For 9 films with (110) faces, the following table gives the density of states near the Fermi level and work function. All values were calculated with PBE+SOC, using SIESTA. The calculations use structures that had previously been relaxed with PBEsol.

```
crystal        crystal structure                     film  DOS within 0.2 eV of the Fermi level (states/eV per atom)  work function (eV)
NaPb(110)                 P4/mmm                   11.9 Å                                                      0.455               2.565
TiBe2Ni3(110)                  –  11 Å, Ti at the surface                                                      0.716               2.628
ZrHfRu2(110)                   –   9 Å, Zr at the surface                                                      0.716               3.772
ZnBe2Ni3(110)                  –  11 Å, Zn at the surface                                                      0.305               3.874
Be2GaNi3(110)                  –  11 Å, Ga at the surface                                                      0.372               3.966
HfTiRu2(110)                   –   9 Å, Ti at the surface                                                      0.737               4.037
HfRu(110)                      –   9 Å, Hf at the surface                                                      0.594               4.040
HfAlRu2(110)                   –   9 Å, Al at the surface                                                      0.534               4.361
BeNi(110)                      –  11 Å, Be at the surface                                                      0.417               5.099
```

In this table, work function and density of states near the Fermi level show no clear relation to each other. The largest work function in the table belongs to BeNi(110), at 5.099 eV, and the smallest to NaPb(110), at 2.565 eV.